Change in volume per atom and distance to the site's neighbours of point defects in crystals that contain germanium

We ran PET-OMat-S calculations in UPET 0.3.1 for 9 point defects in crystals that contain germanium. The table shows the resulting change in volume per atom and distance to the site's neighbours.

| crystal | crystal structure | defect | change in volume (%) | mean distance to neighbours (Å) |
|---|---|---|---|---|
| GeO2 | P3_121 | P-doped, cell of 27 atoms | 0.25 | 1.56 |
| ZnGeAsP | R3m | 14.3% Al | 0.46 | 2.43 |
| GePb2C | R3m | 14.3% N | 0.65 | 2.44 |
| SiGe7 | P-43m | Al-doped, cell of 64 atoms | 0.04 | 2.48 |
| Ge3Sn | P-3m1 | Mn-doped, cell of 32 atoms | -1.93 | 2.50 |
| SiGe4 | I-4m2 | 12.5% Al | 1.06 | 2.52 |
| Ge2Se3S | C2 | Br-doped, +2% biaxial strain in the (100) plane, cell of 36 atoms | 0.70 | 2.59 |
| Ge5Sn7 | Pmm2 | 20% As | 1.31 | 2.67 |
| SiGe11 | P3m1 | Sb-doped, cell of 48 atoms | 1.71 | 2.67 |

Al-doped SiGe7 and Mn-doped Ge3Sn match closely in distance to the site's neighbours, at 2.48 Å and 2.50 Å. In change in volume per atom they differ clearly, at 0.04 % and -1.93 %. The distance to the site's neighbours and the change in volume per atom mostly go together: a larger distance to the site's neighbours usually means a larger change in volume per atom. Mn-doped Ge3Sn and ZnGeAsP with 14.3% Al break the trend. With 2.50 Å, the distance to the site's neighbours of Mn-doped Ge3Sn is larger than the 2.43 Å of ZnGeAsP with 14.3% Al. The change in volume per atom of Mn-doped Ge3Sn is smaller, though: -1.93 % against 0.46 %.